Crystals of four elements: calculated minimum optical phonon frequency and effective electron mass

The table below lists the calculated minimum optical phonon frequency and effective electron mass of 14 crystals of four elements. All values were obtained with PBEsol in VASP.

\begin{tabular}{lrrr}
\hline
crystal & structure & min. optical phonon at Γ (cm⁻¹) & electron mass (mₑ) \\
\hline
Mg2Al3InO8 & R-3m & 143.9 & 0.3 \\
Zr4CoIr3Sb4 & P-43m & 101.7 & 2.0 \\
NaBiSeS & R3m & 83.0 & 0.2 \\
HfTiSn2O8 & P-1 & 78.3 & 1.0 \\
Ba2TaBiO6 & C2/m & 63.0 & 0.5 \\
MgScS2I & I-4m2 & 49.0 & 0.9 \\
K2BiSbS4 & C2/m & 32.2 & 0.2 \\
Zn3Hg2SeS4 & R3m & 22.6 & 0.1 \\
BaAuTeF & P4/nmm & -37.4 & 0.3 \\
AlAuSeS & I2\_12\_12\_1 & -37.6 & 0.1 \\
Sr2ScBiO6 & R-3 & -46.8 & 0.6 \\
BaCaTi2O6 & I-42m & -113.6 & 1.1 \\
Na2ScInO4 & P-3m1 & -121.0 & 0.3 \\
Mg2ZrHfO6 & P4/mmm & -255.2 & 0.2 \\
\hline
\end{tabular}

Among these crystals, Mg2Al3InO8 has the highest minimum optical phonon frequency at 143.9 cm⁻¹, while Mg2ZrHfO6 has the lowest at -255.2 cm⁻¹. The minimum optical phonon frequency does not follow the effective electron mass in any evident way across this set.

In the phonon table, negative frequencies stand for imaginary modes, which indicate that the structure is not stable in this form.